**Calculated density of states near the Fermi level and work function of films with (11-20) faces that contain carbon**

Below are 8 films with (11-20) faces that contain carbon with their density of states near the Fermi level and work function, all computed with PBE using SIESTA. Before the property calculations, each structure was relaxed with PBEsol.

```
crystal             crystal structure                    film  DOS within 0.2 eV of the Fermi level (states/eV per atom)  work function (eV)
Ti2InC(11-20)                P6_3/mmc                   6.2 Å                                                      0.838               3.127
Zr2AlC(11-20)                P6_3/mmc                   4.9 Å                                                      0.823               2.977
TiWPC(11-20)                      R3m                   4.7 Å                                                      0.544               4.075
Hf2Ti3W5C10(11-20)                  –  8 Å, Hf at the surface                                                      0.470               3.726
TiNbCN(11-20)                     R3m                   4.6 Å                                                      0.461               3.564
VSiC2(11-20)                     P3m1                   6.2 Å                                                      0.441               4.141
Ta2W2CN3(11-20)                  P3m1                   7.3 Å                                                      0.438               4.197
Si3C(11-20)                       R3m                  10.0 Å                                                      0.302               4.617
```

On the whole, the density of states near the Fermi level is lower for crystals whose work function is larger. An exception: TiWPC(11-20) has a larger work function than TiNbCN(11-20) (4.075 eV against 3.564 eV), yet its density of states near the Fermi level is higher (0.544 states/eV per atom against 0.461 states/eV per atom). No crystal in the table exceeds Si3C(11-20) in work function (4.617 eV), and none falls below Zr2AlC(11-20) (2.977 eV).